The Poisson's ratio and estimated Vickers hardness of 9 crystals of space group Cm were obtained from PET-OMat-S calculations performed with UPET and are collected in the table. No conclusion on whether each of these crystals can be made is drawn from calculations of this kind. Some exist only on paper.

```
crystal       Poisson's ratio  estimated Vickers hardness (GPa)
Al2Ga2InSb5             0.259                               3.8
AlGa4InSb6              0.248                               3.9
AlIn4As5                0.271                               4.2
Ga5Sb4As                0.235                               4.5
Al6Sb3As2P              0.264                               4.8
Al2Ga3Sb3AsP            0.244                               5.0
In6PN5                  0.315                               6.6
Si10GeC                 0.240                               8.6
Ga4In2AsN5              0.280                               9.1
```

For the crystals listed, the Poisson's ratio does not follow the estimated Vickers hardness in any evident way. When the crystals are divided according to whether they contain indium, mean Poisson's ratios of 0.275 (for the 5 that do) and 0.246 (for the others) are found.